This entry gives volume per atom and Young's modulus for 8 crystals that contain silver. The values come from SevenNet-0 calculations in SevenNet.

\begin{tabular}{lrr}
\hline
crystal & volume per atom (Å³) & Young's modulus (GPa) \\
\hline
NiCu2Ag (P4/mmm) & 13.12 & 93 \\
InCuAgIr (Pmmm) & 16.24 & 82 \\
Co2Cu2AgAuSn2 (Pmmm) & 15.53 & 67 \\
Ag4B3C (P-6m2) & 12.61 & 56 \\
Na3Ag2F5 (Immm) & 14.36 & 40 \\
CuAg2Sn (P2\_1/m) & 17.84 & 31 \\
KNaAg2Se2 (Cm) & 27.99 & 17 \\
CuAg2SeC3S2N3 (Cm) & 22.15 & 11 \\
\hline
\end{tabular}

Volume per atom ranges from 12.61 Å³ for Ag4B3C to 27.99 Å³ for KNaAg2Se2. There is a tendency here. Crystals with a larger volume per atom usually have a lower Young's modulus. An example that breaks the trend is InCuAgIr, whose volume per atom of 16.24 Å³ is larger than the 12.61 Å³ of Ag4B3C, but whose Young's modulus of 82 GPa is higher than the 56 GPa of Ag4B3C.